In this table you will find 7 crystals with the antifluorite structure. I computed their band gaps with RPBE, running Elk. The geometries used here come from an earlier relaxation with PBE, which is a different method. The mean atomic mass in the table is not a result of the calculations. It follows directly from the formula.

```
crystal  band gap (eV)  mean atomic mass (u)
Cs2S               2.2                  99.3
Rb2S               2.2                  67.7
Na2Se              2.2                  41.7
K2Se               2.4                  52.4
K2S                2.6                  36.8
Na2S               2.7                  26.0
Li2S               3.5                  15.3
```

If I compare two crystals from the table, the one with the higher mean atomic mass more often than not has the smaller band gap. Not every pair fits. For K2Se and Na2Se the mean atomic mass is 52.4 u and 41.7 u, the band gap 2.4 eV and 2.2 eV, so K2Se has the larger band gap in spite of its higher mean atomic mass.